**Calculated maximum zone-centre phonon frequency without LO shift, volume per atom, minimum optical phonon frequency and Young's modulus for crystals of space group C2/m**

For 16 crystals of space group C2/m, the maximum zone-centre phonon frequency without LO shift, volume per atom, minimum optical phonon frequency and Young's modulus were calculated with MACE-MPA-0 in MACE 0.3.16. The results are given below.

```
crystal	max. phonon at Γ, no LO shift (cm⁻¹)	volume per atom (Å³)	min. optical phonon at Γ (cm⁻¹)	Young's modulus (GPa)
LiLa3Au2O6	597.1	19.203	43.86	71.95
La2YCu3O6	634.0	17.514	52.23	90.90
MgNb2O6	856.1	12.992	-97.62	113.37
La4AlCuO8	640.6	13.859	-89.03	133.29
MgTiCu2O4	699.0	11.668	41.70	139.41
CoNi4Si10	342.6	13.318	96.75	153.49
Ba2ZrRuO6	632.5	14.674	66.55	154.38
NaLiTi2O4	558.3	10.288	97.01	171.00
TaNbV2O8	754.8	11.597	-65.79	187.97
Ti2W3	234.8	16.052	111.33	194.12
Ni8Pd3Pt	251.4	12.564	75.74	217.43
Nb2Co7	355.1	12.265	83.94	223.63
HfV3O8	770.0	10.969	-126.92	240.52
NbW2Mo3	251.5	16.205	129.09	316.69
TaNb4C5	648.7	11.380	108.24	471.72
TaNb3C4	673.9	11.371	103.61	477.96
```

In general, a higher minimum optical phonon frequency goes with a lower maximum zone-centre phonon frequency without LO shift in this table. Compare TaNb4C5 and Ni8Pd3Pt: the minimum optical phonon frequency is 108.24 cm⁻¹ for TaNb4C5 and 75.74 cm⁻¹ for Ni8Pd3Pt, so TaNb4C5 has the higher minimum optical phonon frequency. Its maximum zone-centre phonon frequency without LO shift is nevertheless higher, at 648.7 cm⁻¹ against 251.4 cm⁻¹. Negative entries in the phonon table denote imaginary frequencies. Their presence shows that the structure is not stable in this form.